### Point defects in crystals that contain titanium: outward shift of the neighbours, density of states near the Fermi level and maximum shift of a host atom

This table covers 6 point defects in crystals that contain titanium. It shows outward shift of the neighbours, density of states near the Fermi level and maximum shift of a host atom. These were computed with PBE, using GPAW 26.7.0.

| crystal | crystal structure | defect | mean outward shift of neighbours (Å) | DOS within 0.4 eV of the Fermi level (states/eV per atom) | max. shift of a host atom (Å) |
|---|---|---|---|---|---|
| TiNbC2 | R-3m | Nb vacancy, cell of 27 atoms | 0.1 | 0.28 | 0.07 |
| Hf3TiC4 | R-3m | Hf vacancy (site 2 of 2), cell of 31 atoms | 0.1 | 0.30 | 0.08 |
| Ti6Al16Ir7 | Fm-3m | Ti-on-Ir antisite (site 2 of 2), cell of 29 atoms | 0.1 | 0.59 | 0.28 |
| TiCu | WC type | Ti-on-Cu antisite, cell of 36 atoms | 0.1 | 1.04 | 0.17 |
| Ti5Te4 | I4/m | Te-on-Ti antisite (12-fold site), cell of 27 atoms | 0.1 | 0.88 | 0.50 |
| TiBe12 | I4/mmm | Be vacancy (10-fold site), cell of 25 atoms | 0.0 | 0.22 | 0.09 |

The Ti-on-Cu antisite in TiCu has the highest density of states near the Fermi level, at 1.04 states/eV per atom. The Be vacancy in TiBe12 has the lowest, at 0.22 states/eV per atom. Compare density of states near the Fermi level and maximum shift of a host atom. In most cases, the crystal with the higher density of states near the Fermi level also has the larger maximum shift of a host atom. The Nb vacancy in TiNbC2 and the Be vacancy in TiBe12 are one exception. The density of states near the Fermi level of the Nb vacancy in TiNbC2 is higher (0.28 states/eV per atom against 0.22 states/eV per atom). But its maximum shift of a host atom is smaller (0.07 Å against 0.09 Å).